### Worked example: minimum direct gaps of crystals that contain zinc

The table below lists the calculated minimum direct gaps of 17 crystals that contain zinc, obtained with HSE06 in VASP 6.6.1. The crystal structures used here had previously been relaxed with r2SCAN. Only the mean atomic mass was obtained without calculation, simply from the formula.

```
crystal             mean atomic mass (u)  minimum direct gap (eV)
ZrZnCu2Se4 (I-42m)                 74.95                      1.8
Mg5Zn2O7 (Immm)                    26.02                      4.7
RbZn4As3 (P4/mmm)                  71.47                      0.7
ZnGa4CdO8 (F-43m)                  41.76                      3.8
MgZnSeS (R3m)                      50.18                      3.0
ZnTe (P6_422)                      96.49                      1.3
ZrZnO3 (R-3)                       40.92                      5.7
MgZnO2 (Pmmn)                      30.42                      4.7
Zn3CdTe4 (Pmm2)                   102.37                      2.0
Zn5CdO6 (P3m1)                     44.61                      1.7
Zn2CdO3 (P3m1)                     48.53                      1.4
ZnS (rock salt)                    48.72                      3.4
Zn2Si2As3P (C2)                    55.33                      1.8
Zn4BeSe5 (I-4)                     66.54                      2.9
Mg3ZnGe2O8 (R-3m)                  29.40                      4.4
ZnAlAsSe (R3m)                     61.56                      2.4
Li2ZnSiS4 (Pmn2_1)                 29.45                      4.1
```

As a rule, though not without exceptions, a higher mean atomic mass goes with a smaller minimum direct gap in this table. Against the tendency, Zn4BeSe5 combines a higher mean atomic mass than Zn5CdO6 (66.54 u against 44.61 u) with a minimum direct gap that is larger (2.9 eV against 1.7 eV). At the top of the range stands ZrZnO3, with a minimum direct gap of 5.7 eV. At the bottom stands RbZn4As3, with 0.7 eV. Splitting the table helps. For the 4 crystals that contain magnesium, the mean minimum direct gap is 4.2 eV, and for the remaining ones it is 2.5 eV.